Band gaps in crystals that contain sulfur

The values in the following table are the band gaps of 9 crystals that contain sulfur. I obtained them from LDA calculations carried out in GPAW 26.7.0. Before these calculations I relaxed the crystal structures with a different method, PBE+D3(BJ). The mean atomic mass in the table is not a result of the calculations. It follows directly from the formula.

```json
[
  {"crystal": "PtSnSe2S2", "structure": "P2/m", "mean atomic mass (u)": 89.31, "band gap (eV)": 0.17},
  {"crystal": "WMo3Te2SeS5", "structure": "Pm", "mean atomic mass (u)": 80.51, "band gap (eV)": 0.43},
  {"crystal": "ReW2MoS8", "structure": "Pmm2", "mean atomic mass (u)": 75.53, "band gap (eV)": 0.00},
  {"crystal": "ReWSn2S8", "structure": "P3m1", "mean atomic mass (u)": 72.00, "band gap (eV)": 0.00},
  {"crystal": "Hf2TiS6", "structure": "C2/m", "mean atomic mass (u)": 66.36, "band gap (eV)": 0.19},
  {"crystal": "NbSnSeS3", "structure": "P3m1", "mean atomic mass (u)": 64.46, "band gap (eV)": 0.00},
  {"crystal": "SiSnSe2S2", "structure": "P2/m", "mean atomic mass (u)": 61.48, "band gap (eV)": 0.32},
  {"crystal": "TiVS4", "structure": "P-3m1", "mean atomic mass (u)": 37.84, "band gap (eV)": 0.00},
  {"crystal": "Be3CS", "structure": "P3m1", "mean atomic mass (u)": 14.22, "band gap (eV)": 1.58}
]
```

Knowing the band gap of a crystal in this table tells little about its mean atomic mass.